The table gives calculated defect formation energy, maximum shift of a host atom and density of states near the Fermi level for 6 copper interstitials. The calculations were done in the unnamed code at the r2SCAN level.

```
crystal     crystal structure                             defect  defect formation energy (eV)  max. shift of a host atom (Å)  DOS within 0.4 eV of the Fermi level (states/eV per atom)
MoO3                ReO3 type  Cu interstitial, cell of 33 atoms                         −0.03                          0.041                                                       0.24
Al4CuPt                  R-3m  Cu interstitial, cell of 25 atoms                         −0.20                          0.080                                                       0.31
AlBSb2                    R3m  Cu interstitial, cell of 29 atoms                          1.57                          0.102                                                       0.13
AlIn5Sb4N2                 Pm  Cu interstitial, cell of 25 atoms                          0.74                          0.256                                                       0.17
ThCu2Si2               I4/mmm  Cu interstitial, cell of 26 atoms                          3.32                          0.396                                                       0.29
Th2Cu                  I4/mcm  Cu interstitial, cell of 25 atoms                          1.64                          0.827                                                       1.05
```

Looking at the maximum shift of a host atom, the two ends are the Cu interstitial in Th2Cu (0.827 Å) and the Cu interstitial in MoO3 (0.041 Å). Crystals with a larger maximum shift of a host atom mostly also have a higher defect formation energy. This does not hold for the Cu interstitial in Al4CuPt and the Cu interstitial in MoO3, though: the maximum shift of a host atom of the Cu interstitial in Al4CuPt is larger (0.080 Å compared with 0.041 Å), yet its defect formation energy is lower than that of the Cu interstitial in MoO3 (−0.20 eV compared with −0.03 eV).